## Table of shear modulus and minimum optical phonon frequency for crystals of 5 elements

Here are 15 crystals of 5 elements with their shear modulus and minimum optical phonon frequency. The values come from MACE-MPA-0 calculations run in MACE 0.3.16.

| crystal | structure | shear modulus (GPa) | min. optical phonon at Γ (cm⁻¹) |
|---|---|---|---|
| KNaTaNbO6 | R3 | 35 | 118.8 |
| GaInSiGeO7 | P1 | 55 | 106.1 |
| Li4Zn2SiGeO8 | Pm | 45 | 100.6 |
| Sc3ZnGaCdO8 | R3m | 56 | 98.5 |
| Ba3LaTaAl3O12 | Amm2 | 82 | 73.6 |
| Ba4HfNb2SnO12 | P4/mmm | 78 | 72.2 |
| ZnCu2SiSe2S2 | C2 | 27 | 69.7 |
| CdCu2GeSe2S2 | C2 | 22 | 53.9 |
| ZrHfSiGeSe8 | I-4 | 16 | 47.5 |
| CdCu2SiTe3Se | Cm | 19 | 46.4 |
| Ba2LaCu2BiO7 | Pmm2 | 46 | 40.9 |
| AlIn2TlSbAs3 | Cm | 19 | 30.1 |
| Ba4Zr2HfSnO12 | P4/mmm | 87 | -30.1 |
| TiTa2RuPb4O12 | I4/mmm | 61 | -101.8 |
| BaSrZrTiO6 | Pmmm | 89 | -293.6 |

Within this table, knowing the minimum optical phonon frequency doesn't help much in guessing the shear modulus. A negative number in the phonon table marks an imaginary frequency. That means the structure is not stable in this form.